For 14 point defects in crystals that contain antimony, the defect formation energy and maximum shift of a host atom were calculated with PBEsol using VASP 6.6.1, and the results are given below.

| crystal | crystal structure | defect | defect formation energy (eV) | max. shift of a host atom (Å) |
|---|---|---|---|---|
| BaCd2Sb2 | P-3m1 | Cd interstitial, cell of 31 atoms | 0.974 | 0.107 |
| GaIn3Sb3As | Pmm2 | In-on-Sb antisite (site 2 of 3), cell of 32 atoms | 1.192 | 0.126 |
| Ga5Sb2As2P | R3m | As-on-Sb antisite (site 1 of 2), cell of 30 atoms | -0.545 | 0.148 |
| AlIn2SbAs2 | P3m1 | As-on-Sb antisite, cell of 24 atoms | -0.530 | 0.155 |
| Ga3Sb2P | P3m1 | Ga-on-Sb antisite (site 2 of 2), cell of 24 atoms | 0.869 | 0.155 |
| AlInSbP | Pmm2 | P-on-In antisite, cell of 32 atoms | 1.604 | 0.188 |
| K2NbSbO6 | Pmm2 | O vacancy (site 5 of 5), cell of 29 atoms | 3.121 | 0.229 |
| Au5Sb | R32 | N interstitial, cell of 25 atoms | 2.916 | 0.359 |
| Al3In2SbAs4 | R3m | As vacancy (site 3 of 4), cell of 29 atoms | 2.559 | 0.422 |
| In2SbP | R3m | In vacancy (next to 1 P and 3 Sb), cell of 31 atoms | 1.745 | 0.551 |
| Al4BSbAs4 | Imm2 | F interstitial, cell of 31 atoms | -3.131 | 1.086 |
| Al5SbAs2P2 | Imm2 | Sb interstitial, cell of 31 atoms | 3.373 | 1.168 |
| Na6BiSb | P-6m2 | O interstitial, cell of 25 atoms | -2.139 | 1.190 |
| GaBSb2 | P-4m2 | Sb interstitial, cell of 33 atoms | 2.586 | 1.508 |

Of all entries, the Sb interstitial in GaBSb2 has the largest maximum shift of a host atom (1.508 Å) and the Cd interstitial in BaCd2Sb2 the smallest (0.107 Å). Here the maximum shift of a host atom shows no consistent relation to the defect formation energy. Although their defect formation energies are close (2.559 eV for the As vacancy in Al3In2SbAs4, 2.586 eV for the Sb interstitial in GaBSb2), the maximum shift of a host atom of the As vacancy in Al3In2SbAs4 is 0.422 Å and that of the Sb interstitial in GaBSb2 is 1.508 Å. Defect energies are for neutral defects, with atoms exchanged with the pure elements.